Crystals that contain aluminium: calculated effective hole mass, minimum direct gap and effective electron mass

Using PBEsol within SIESTA 5.4.2, we calculated the effective hole mass, minimum direct gap and effective electron mass of 17 crystals that contain aluminium. The results are collected in the table.

```
crystal,hole mass (mₑ),minimum direct gap (eV),electron mass (mₑ)
ScAl4GaN6 (P3m1),0.87,3.1,0.981
La2ScAlO6 (C2/m),1.44,4.0,0.869
ScAl3N4 (C2/m),0.50,2.8,0.712
LaScAl2O6 (Fm-3m),0.71,1.8,0.702
La2ScAlO6 (P4/mmm),0.74,2.9,0.562
AlC2N (P222_1),0.45,0.5,0.535
LaYAl2O6 (Fm-3m),0.78,3.1,0.476
Al2O3 (R-3),1.84,5.7,0.381
Al7InN8 (Cm),0.92,2.8,0.334
YAlN2 (R-3m),0.44,2.0,0.302
Al2InBN4 (P-42m),0.54,2.1,0.277
ScAl2InN4 (P3m1),0.70,1.8,0.276
AlGa2N3 (Cm),0.51,2.6,0.219
Al5In3N8 (P3m1),0.62,0.5,0.212
Al4Sb3As (P-43m),0.18,0.9,0.171
Al2In4AsP5 (Pmm2),0.19,1.1,0.101
Al3Ga2Sb4As (Imm2),0.11,0.5,0.050
```

In general, the minimum direct gap is larger where the effective hole mass is larger, although the relation is not strict. A counterexample is given by LaScAl2O6 and ScAl3N4. With an effective hole mass of 0.71 mₑ, LaScAl2O6 exceeds ScAl3N4 (0.50 mₑ) in this respect, but its minimum direct gap, 1.8 eV, is smaller than the 2.8 eV found for ScAl3N4. Another deviation is found for Al5In3N8 relative to YAlN2. Despite a larger effective hole mass (0.62 mₑ versus 0.44 mₑ), Al5In3N8 has a minimum direct gap of 0.5 eV, which is smaller than the 2.0 eV obtained for YAlN2. Crystals that contain oxygen, 5 in number, show a mean minimum direct gap of 3.5 eV, whereas the others show a mean of 1.7 eV.